Listed here are 9 crystals with the wurtzite structure with their maximum zone-centre phonon frequency without LO shift and lattice parameter c. These are calculated values, obtained with revPBE+D3(BJ) in CP2K 2026.2, not measurements.

```
crystal  max. phonon at Γ, no LO shift (cm⁻¹)  c (Å)
BN                                    1134.25  4.189
BP                                     846.54  5.206
BAs                                    726.57  5.517
GaN                                    681.81  5.213
ZnO                                    546.59  5.278
ZnS                                    349.48  6.218
AlSb                                   335.21  7.105
ZnSe                                   230.89  6.549
InSb                                   182.94  7.593
```

As a rule, crystals with a larger lattice parameter c have a lower maximum zone-centre phonon frequency without LO shift, though the tendency is not strict. Compare BAs with GaN: the lattice parameter c of BAs is larger (5.517 Å against 5.213 Å), while its maximum zone-centre phonon frequency without LO shift is higher (726.57 cm⁻¹ against 681.81 cm⁻¹). This runs against the tendency. The lattice parameter c rises at every step along ZnO 5.278 Å, ZnS 6.218 Å, ZnSe 6.549 Å. In this series one element is replaced by the next one down its group, and nothing else changes. Of the crystals listed, 3 contain boron. Their mean lattice parameter c is 4.971 Å, while that of the others is 6.326 Å. The lattice parameter c ranges from 4.189 Å for BN to 7.593 Å for InSb.